The band gap and effective electron mass of crystals that contain sodium

Calculations with PBE in GPAW gave the band gap and effective electron mass of 8 crystals that contain sodium, which are collected in the table below. Relaxation of the crystal structures had been carried out beforehand with r2SCAN.

\begin{tabular}{lrr}
\hline
crystal & band gap (eV) & electron mass (mₑ) \\
\hline
NaBiTe2 (I4\_1/amd) & 0.40 & 0.064 \\
NaBrO3 (R3m) & 3.52 & 0.638 \\
NaBiTe2 (Fdd2) & 0.88 & 0.205 \\
Na3LiZn2S4 (Imm2) & 1.54 & 0.234 \\
Cs2NaYF6 (Fm-3m) & 7.25 & 0.457 \\
NaTlCl3 (Fm-3m) & 0.84 & 0.274 \\
Cs2NaYCl6 (Fm-3m) & 5.09 & 1.512 \\
NaCu2Br3 (Cmcm) & 1.46 & 0.331 \\
\hline
\end{tabular}

Of the crystals in the table, Cs2NaYF6 had the largest band gap, at 7.25 eV, and NaBiTe2 (I4_1/amd) the smallest, at 0.40 eV. On the whole, where the effective electron mass was larger, the band gap was larger too. Compared with Cs2NaYF6, NaBrO3 had a larger effective electron mass, 0.638 mₑ against 0.457 mₑ, and yet a smaller band gap, 3.52 eV against 7.25 eV, contrary to the tendency.